# Work function, surface energy and mean nearest-neighbour distance of selected films with (100) faces

The table lists the work function, surface energy and mean nearest-neighbour distance of 8 films with (100) faces, calculated with PBEsol in the unnamed plane-wave code.

| crystal | crystal structure | film | work function (eV) | surface energy (J/m²) | mean nearest-neighbour distance (Å) |
|---|---|---|---|---|---|
| Sc4InN5(100) | C2/m | 9.2 Å | 3.52 | 3.3 | 2.07 |
| TiMo(100) | Cmmm | 7.8 Å | 3.72 | 2.7 | 2.57 |
| Ta8Pt(100) | I4/mmm | 9.6 Å | 4.05 | 3.4 | 2.76 |
| ThFe2SiC(100) | Cmcm | 3.9 Å | 4.06 | 2.3 | 2.01 |
| AuSn4(100) | Ccce | 13.1 Å | 4.29 | 0.7 | 2.78 |
| AgSi4(100) | Fmmm | 7.4 Å | 4.41 | 0.4 | 2.41 |
| Zn3Ru(100) | I4/mmm | 7.4 Å | 4.42 | 1.9 | 2.54 |
| TiNbO4(100) | Cmmm | 13.2 Å | 4.80 | 0.7 | 1.91 |

Crystals with a higher surface energy mostly have a smaller work function. The tendency does not hold for Zn3Ru(100) and AuSn4(100). Although Zn3Ru(100) has the higher surface energy of the two (1.9 J/m², 0.7 J/m²), its work function of 4.42 eV is larger than the 4.29 eV of AuSn4(100). Of all the entries, TiNbO4(100) has the largest work function, at 4.80 eV. The smallest is that of Sc4InN5(100), at 3.52 eV.